The following table gives calculated formation energy and mean nearest-neighbour distance for 15 crystals of three elements. The calculations used MACE-MPA-0 and were carried out in MACE. Do not count the mean atomic mass among the computed results. It is fixed by the formula.

```
crystal            mean atomic mass (u)  formation energy (eV/atom)  mean nearest-neighbour distance (Å)
Mg2SiO4 (P6_3mc)                   20.1                      −2.512                               1.7157
Ge3SnO8 (P3m1)                     38.7                      −1.581                               1.7505
Al3BN4 (P-43m)                     18.5                      −1.182                               1.7507
NbGeO4 (P2/c)                      38.3                      −2.147                               1.9425
SrTiO3 (R-3)                       36.7                      −3.204                               2.0053
ScAgO3 (P6_3cm)                    40.2                      −1.778                               2.0732
Nb2CN (Pmm2)                       53.0                      −0.615                               2.2498
Tl2CO (P3m1)                      109.2                       0.430                               2.2851
La3LuO6 (Pm)                       68.8                      −3.612                               2.2915
CoIrSi4 (R-3m)                     60.6                      −0.476                               2.3361
Pd4Te5S3 (R3)                      96.7                      −0.248                               2.5782
NiCu2Sn (Ama2)                     76.1                      −0.060                               2.5811
VGe2Sb (R3m)                       79.5                       0.190                               2.5944
LiAl2Ir (Heusler)                  63.3                      −0.739                               2.6088
Sn3Te2Se (P-3m1)                  115.1                      −0.348                               3.1167
```

Sorting by mean atomic mass and by formation energy gives broadly similar orders, since crystals with a higher mean atomic mass tend to have a higher formation energy. La3LuO6 and Al3BN4 go against this tendency. The mean atomic mass of La3LuO6 (68.8 u) is higher than that of Al3BN4 (18.5 u), yet its formation energy (−3.612 eV/atom) is lower than the formation energy of Al3BN4 (−1.182 eV/atom).